# Defect formation energy, outward shift of the neighbours and maximum shift of a host atom of point defects in crystals that contain cobalt: calculated values

Calculations with SevenNet-l3i5 in SevenNet gave the defect formation energy, outward shift of the neighbours and maximum shift of a host atom shown below for 10 point defects in crystals that contain cobalt.

\begin{tabular}{lrrrrr}
\hline
crystal & crystal structure & defect & defect formation energy (eV) & mean outward shift of neighbours (Å) & max. shift of a host atom (Å) \\
\hline
Li3CoN2 & Ibam & Li vacancy (next to 1 Co, 5 Li and 4 N), cell of 23 atoms & 0.6 & -0.09 & 0.27 \\
TaNbCo4 & F-43m & Co-on-Ta antisite, cell of 24 atoms & 0.7 & -0.05 & 0.23 \\
TiNbCo4 & F-43m & Co-on-Nb antisite, cell of 24 atoms & 0.6 & -0.06 & 0.21 \\
VCoNiSi3 & R3m & V vacancy (4-fold site), cell of 35 atoms & 1.3 & -0.17 & 0.20 \\
TaCo6Mo & P-6m2 & Co vacancy (site 2 of 2), cell of 23 atoms & 1.5 & -0.03 & 0.15 \\
ScTaFeCo & P4mm & Co-on-Ta antisite, cell of 32 atoms & 1.2 & -0.06 & 0.11 \\
TiCoNiSi6 & P3m1 & Ni-on-Co antisite, cell of 36 atoms & 0.3 & 0.02 & 0.04 \\
ZrCo2 & cubic Laves & Co vacancy, cell of 23 atoms & 1.5 & -0.04 & 0.04 \\
VCo2MoSi2 & P-4m2 & V-on-Mo antisite, cell of 24 atoms & -0.3 & -0.04 & 0.04 \\
Al2CoRu & Heusler & Ru vacancy, cell of 31 atoms & 1.3 & -0.03 & 0.03 \\
\hline
\end{tabular}

The extremes of outward shift of the neighbours are 0.02 Å for the Ni-on-Co antisite in TiCoNiSi6 and -0.17 Å for the V vacancy in VCoNiSi3. Most crystals with a larger maximum shift of a host atom show a smaller outward shift of the neighbours. Compare the Co-on-Ta antisite in TaNbCo4 and the V vacancy in VCoNiSi3. The maximum shift of a host atom is 0.23 Å for the Co-on-Ta antisite in TaNbCo4 and 0.20 Å for the V vacancy in VCoNiSi3, and the outward shift of the neighbours is -0.05 Å for the Co-on-Ta antisite in TaNbCo4 and -0.17 Å for the V vacancy in VCoNiSi3. The crystal with the larger maximum shift of a host atom thus has the larger outward shift of the neighbours, against the tendency.

All defects are neutral, and defect energies refer to atoms exchanged with the pure elements.